### Computed outward shift of the neighbours, maximum atomic spin moment and defect formation energy of selected point defects in crystals that contain manganese

The following table summarises the outward shift of the neighbours, maximum atomic spin moment and defect formation energy of 10 point defects in crystals that contain manganese, each calculated with PBE as implemented in Quantum ESPRESSO 7.5.

| crystal | crystal structure | defect | mean outward shift of neighbours (Å) | max. spin moment of an atom (μB) | defect formation energy (eV) |
|---|---|---|---|---|---|
| V2Mn2O7 | C2/m | O vacancy (2-fold site), cell of 32 atoms | 0.441 | 3.76 | 3.966 |
| Mn2In2O7 | Fd-3m | Mn vacancy, cell of 43 atoms | 0.327 | 2.42 | 9.707 |
| Li2MgMn3O8 | R-3m | Mn vacancy, cell of 27 atoms | 0.185 | 2.33 | 8.755 |
| MnSiO4 | Cmmm | Si vacancy, cell of 35 atoms | 0.177 | 2.12 | 11.481 |
| MnCoNiSn | F-43m | Sn-on-Co antisite, cell of 32 atoms | 0.147 | 3.39 | 2.500 |
| Ti2MnNiO6 | R3 | Mn vacancy, cell of 39 atoms | 0.113 | 3.58 | 2.184 |
| SrMn2As2 | P-3m1 | As-on-Mn antisite, −1.6% biaxial strain in the (0001) plane, cell of 30 atoms | 0.082 | 3.51 | 1.299 |
| MnAuSn | half-Heusler | Mn vacancy, cell of 23 atoms | 0.031 | 3.97 | 0.420 |
| Mn3Zn2O8 | P6_3mc | O vacancy (next to 3 Mn), cell of 25 atoms | 0.002 | 2.42 | 3.315 |
| Nb2MnCoSb2 | R3m | Nb vacancy (10-fold site), cell of 23 atoms | -0.001 | 1.83 | 2.455 |

The outward shift of the neighbours ranges from -0.001 Å for the Nb vacancy in Nb2MnCoSb2 to 0.441 Å for the O vacancy in V2Mn2O7. In most cases, a higher defect formation energy goes together with a larger outward shift of the neighbours. A comparison of the Si vacancy in MnSiO4 with the O vacancy in V2Mn2O7 runs against this tendency: the Si vacancy in MnSiO4 has a higher defect formation energy (11.481 eV against 3.966 eV), and yet its outward shift of the neighbours, 0.177 Å, is smaller than the 0.441 Å of the O vacancy in V2Mn2O7.

We consider neutral defects only, and their energies are for atoms exchanged with the pure elements.